Listed below are the ionisation energy, band gap and electron affinity of 14 films that contain oxygen, as obtained from calculations at the r2SCAN level with VASP. The geometries were taken from an earlier relaxation with PBEsol.

```
crystal,crystal structure,film,ionisation energy (eV),band gap (eV),electron affinity (eV)
Ba2CuP2O8(001),–,"13 Å, O at the surface",5.58,1.357,4.22
Sc2BiBrO4(101),P4/mmm,7.2 Å,5.58,3.239,2.34
La2O3(0001),P-3m1,18.1 Å,5.68,4.374,1.30
In2O3(0001),R-3c,4.9 Å,5.78,1.717,4.06
Ca2SnO4(100),Pbam,8.6 Å,5.86,2.118,3.74
Sr2ZnWO6(010),P2_1/c,8.4 Å,6.05,2.568,3.48
TiZnO3(0001),R-3,4.6 Å,6.25,3.222,3.03
SnO2(001),–,"8 Å, Sn at the surface",6.72,0.997,5.72
Al2O3(0001),–,"9 Å, Al at the surface",7.02,5.686,1.33
ZrO2(100),Pca2_1,5.3 Å,7.65,4.227,3.43
HfSiO4(100),P4/nbm,7.5 Å,7.86,4.535,3.33
TiO2(100),P4_2/mnm,11.5 Å,8.03,2.442,5.58
SiO2(100),P4_12_12,7.6 Å,8.44,6.365,2.07
GeO2(001),rutile,5.8 Å,8.61,2.877,5.73
```

The largest electron affinity in the table belongs to GeO2(001), with 5.73 eV. At the other end of the range lies La2O3(0001), with 1.30 eV. On the whole, a larger band gap is accompanied by a smaller electron affinity. GeO2(001) and In2O3(0001) go against this tendency. GeO2(001) has the larger band gap of the two (2.877 eV against 1.717 eV). Yet its electron affinity is larger: 5.73 eV against 4.06 eV.